### Crystals of space group C2/m and their calculated minimum direct gaps

For 8 crystals of space group C2/m we calculated the minimum direct gaps with PBE, using SIESTA, and the results are collected in the table below. The crystal structures had been relaxed beforehand with PBEsol. The mean atomic mass needs no calculation, as it follows from the formula alone.

| crystal | minimum direct gap (eV) | mean atomic mass (u) |
|---|---|---|
| Y2Si2O7 | 5.006 | 31.45 |
| Al2O3 | 4.871 | 20.39 |
| Sc2Si2O7 | 4.579 | 23.46 |
| Mg2As2O7 | 3.313 | 28.22 |
| TiO2 | 2.990 | 26.62 |
| AlIn2Cu3O6 | 0.855 | 45.27 |
| Y6ScAlN8 | 0.484 | 44.84 |
| Pb6SeS5 | 0.347 | 123.54 |

As a rule, though not in every case, the crystals with a higher mean atomic mass are those with a smaller minimum direct gap. Y2Si2O7 and Sc2Si2O7 run against this tendency. Although the mean atomic mass of Y2Si2O7 is higher, 31.45 u as against 23.46 u, its minimum direct gap (5.006 eV) is larger than that of Sc2Si2O7 (4.579 eV).